### Calculated minimum direct gaps of crystals that contain silicon

For 8 crystals that contain silicon, the minimum direct gaps were calculated with r2SCAN+rVV10. The program used was VASP. The table below shows the results. Unlike the other columns, the mean atomic mass is fixed by the formula and needs no calculation.

| crystal | structure | mean atomic mass (u) | minimum direct gap (eV) |
|---|---|---|---|
| SiTe2 | Ibam | 94 | 0.44 |
| SiGe2Sn | P-4m2 | 73 | 0.38 |
| SiPbC2 | P-4m2 | 65 | 1.17 |
| HfSi2GeO8 | Pmm2 | 36 | 3.91 |
| SiGe3 | P3m1 | 61 | 0.35 |
| SiGe | Pmma | 50 | 0.76 |
| Si2SnO6 | C2 | 30 | 4.24 |
| Si3SnO6 | R3 | 30 | 2.26 |

Crystals with a larger minimum direct gap mostly have a lower mean atomic mass. This is a tendency, not a strict rule. Compare SiTe2 and SiGe3. SiTe2 has the larger minimum direct gap, 0.44 eV against 0.35 eV. Its mean atomic mass, however, is higher: 94 u against 61 u. The mean minimum direct gap is 3.47 eV for the 3 crystals that contain oxygen and 0.62 eV for the crystals that do not.